Calculated formation energy and volume per atom of crystals that contain strontium

Below you will find 14 crystals that contain strontium, together with their formation energy and volume per atom. These numbers were calculated using VASP and PBEsol.

```
crystal     structure  formation energy (eV/atom)  volume per atom (Å³)
SrTi2SnO6       Fm-3m                     -2.8033                 11.85
BaSrTiNbO6      F-43m                     -3.1313                 12.78
Sr2ScReO6       Fm-3m                     -2.7606                 12.78
Sr2TiBiO6      P4/mmm                     -2.4688                 13.88
SrCaHfPbO6      F-43m                     -2.5249                 14.19
SrCu4PbO4       I-4m2                     -1.0442                 14.51
SrCaF4         P4/mmm                     -3.9505                 14.64
SrPb2TeO6       Fm-3m                     -1.5283                 15.16
SrHfC3N6           R3                     -0.7108                 15.93
SrZn4Cu          Cmmm                     -0.1858                 17.37
Sr2CaPbO       P4/mmm                     -1.5484                 25.38
Sr2Y2P2C        P-6m2                     -0.5298                 26.29
SrCaPb2S6       I-42m                     -0.8441                 26.69
SrSi2Pb2        P-3m1                     -0.0166                 27.95
```

In most cases, a crystal whose formation energy is higher also has a larger volume per atom. Not every pair follows this. The volume per atom of Sr2ScReO6 (12.78 Å³) is smaller than that of SrCaF4 (14.64 Å³), even though Sr2ScReO6 has a higher formation energy, -2.7606 eV/atom against -3.9505 eV/atom. Averaged over the 3 crystals that contain titanium, the formation energy is -2.8011 eV/atom, compared with -1.4222 eV/atom for the remaining crystals. The formation energy ranges from -3.9505 eV/atom for SrCaF4 up to -0.0166 eV/atom for SrSi2Pb2. Calculations of this kind do not tell us whether all of these crystals can actually be made, and some exist only on paper.